Crystals that contain copper: calculated mean nearest-neighbour distance and minimum direct gap

Below are the calculated mean nearest-neighbour distance and minimum direct gap of 15 crystals that contain copper. All values come from PBE+D3(BJ) calculations in VASP.

| crystal | structure | mean nearest-neighbour distance (Å) | minimum direct gap (eV) |
|---|---|---|---|
| AlCuSe2 | I-42d | 2.404 | 1.052 |
| CuSbPCl | P3m1 | 2.545 | 0.811 |
| Cu2O | Pn-3m | 1.845 | 0.536 |
| CuH4C5SN3 | P2_1 | 1.234 | 1.283 |
| LiCuO | I4/mmm | 1.873 | 1.845 |
| CuSbP2Se6 | P-31c | 2.327 | 0.539 |
| CuTe2I | P2_1/c | 2.571 | 0.730 |
| CuCl | P4/nmm | 2.381 | 0.945 |
| CuBiCl4 | C2/m | 2.622 | 0.678 |
| CuBiSCl2 | Cmcm | 2.552 | 0.681 |
| AlCuTe2 | I-42d | 2.580 | 1.242 |
| InCuCl4 | R-3m | 2.247 | 0.912 |
| GaCuAsCl | I2_12_12_1 | 2.382 | 0.451 |
| CuSO3 | P2_1/m | 1.633 | 0.481 |
| GaCuO2 | P6_3/mmc | 1.898 | 1.570 |

Among these crystals, the minimum direct gap is largest for LiCuO, at 1.845 eV, and smallest for GaCuAsCl, at 0.451 eV. Within this set, knowing the mean nearest-neighbour distance of a crystal says little about its minimum direct gap. For CuBiSCl2 and AlCuTe2, the mean nearest-neighbour distance is 2.552 Å and 2.580 Å, nearly the same, whereas the minimum direct gap is 0.681 eV and 1.242 eV.